What follows is a table of 8 point defects in crystals that contain gallium with their maximum atomic spin moment and maximum gap near the Fermi level, each value calculated with WC in GPAW. For the structures, I took the ones previously relaxed with PBE.

```
crystal     crystal structure                                      defect  max. spin moment of an atom (μB)  max. gap near the Fermi level (eV)
Al5GaN6                  P31m                   C-doped, cell of 36 atoms                              0.18                               2.850
Al2GaInO6                  R3                In vacancy, cell of 39 atoms                              0.30                               2.677
AlGa3O6                    Cm  Ga vacancy (site 1 of 3), cell of 29 atoms                              0.30                               2.474
Al3Ga2InP6               P31m                Al vacancy, cell of 35 atoms                              0.13                               1.264
GaN                  wurtzite                Ga vacancy, cell of 35 atoms                              0.24                               1.068
Al2Ga3InN6                 Cm  Al vacancy (site 1 of 2), cell of 35 atoms                              0.24                               0.986
AlGaInN3                 Pmm2  In vacancy (site 2 of 2), cell of 23 atoms                              0.25                               0.343
Al3GaP4                 P-43m          Al-on-P antisite, cell of 32 atoms                              0.19                               0.296
```

Between the maximum atomic spin moment and the maximum gap near the Fermi level I can see no clear relation in this table.